**Films that contain carbon: mean nearest-neighbour distance and work function**

This covers 13 films that contain carbon. For each one the table gives mean nearest-neighbour distance and work function, calculated with r2SCAN in the unnamed plane-wave code.

| crystal | crystal structure | film | mean nearest-neighbour distance (Å) | work function (eV) |
|---|---|---|---|---|
| Ti3Ta2NbC3(11-20) | – | 9 Å, Nb at the surface | 2.082 | 3.21 |
| La3Y2C10(110) | – | 14 Å, Y at the surface | 1.726 | 2.72 |
| ScNbC2(11-20) | R-3m | 4.8 Å | 2.173 | 3.81 |
| Si3C(11-20) | R3m | 6.6 Å | 1.975 | 4.89 |
| HfTa2NbC4(010) | C2/m | 7.9 Å | 2.151 | 3.70 |
| NbWCN(11-20) | P3m1 | 5.8 Å | 2.084 | 4.34 |
| Ta2WCN2(010) | Amm2 | 8.8 Å | 2.148 | 4.30 |
| Ta2Nb3Si5C10(11-20) | – | 8 Å, Ta at the surface | 1.899 | 4.14 |
| HfTiCN(11-20) | R3m | 4.7 Å | 2.084 | 3.39 |
| Nb3W2Si5C10(11-20) | – | 8 Å, W at the surface | 1.896 | 4.57 |
| ZrHfC2(11-20) | P-6m2 | 8.3 Å | 2.232 | 3.53 |
| NbSiC2(11-20) | – | 8 Å, Nb at the surface | 1.900 | 3.99 |
| TiNbAlC(11-20) | P-6m2 | 4.6 Å | 2.225 | 3.73 |

I see no clear link between mean nearest-neighbour distance and work function in this table. Ti3Ta2NbC3(11-20) and NbWCN(11-20) have nearly the same mean nearest-neighbour distance, 2.082 Å and 2.084 Å. Their work functions differ clearly: 3.21 eV against 4.34 eV.

Si3C(11-20) has the largest work function, at 4.89 eV. La3Y2C10(110) has the smallest, at 2.72 eV. Of these crystals, 4 contain silicon. Their mean work function is 4.40 eV, against 3.64 eV for the rest.